Calculations with PET-OMat-S+D3(BJ), performed in UPET, provide the formation energy and density of 10 crystals of space group Cm that contain phosphorus, which are shown in the table.

| crystal | formation energy (eV/atom) | density (g/cm³) |
|---|---|---|
| Al2GaP3 | -0.520 | 2.963 |
| AlGa2P3 | -0.462 | 3.553 |
| AlGaInP3 | -0.369 | 3.853 |
| Ga4B3P7 | -0.266 | 3.925 |
| Al2GaInAs2P2 | -0.346 | 4.110 |
| AlGa3InAsP4 | -0.363 | 4.217 |
| Al4In8SbAsP10 | -0.266 | 4.336 |
| Al2GaInSb2P2 | -0.157 | 4.419 |
| AlGaIn2As3P | -0.257 | 4.867 |
| Al3In3Bi3As2P | -0.024 | 5.740 |

Of all the entries, Al2GaP3 shows the lowest density and Al3In3Bi3As2P the highest, with values of 2.963 g/cm³ and 5.740 g/cm³ respectively. In general, the density is higher where the formation energy is higher, with some exceptions. Not every pair follows this rule. With -0.266 eV/atom against -0.363 eV/atom, Ga4B3P7 has a higher formation energy than AlGa3InAsP4, but its density is lower: 3.925 g/cm³ compared with 4.217 g/cm³. Grouping the table shows a difference in density: a mean of 4.506 g/cm³ for the 7 crystals that contain indium, and 3.480 g/cm³ for the rest.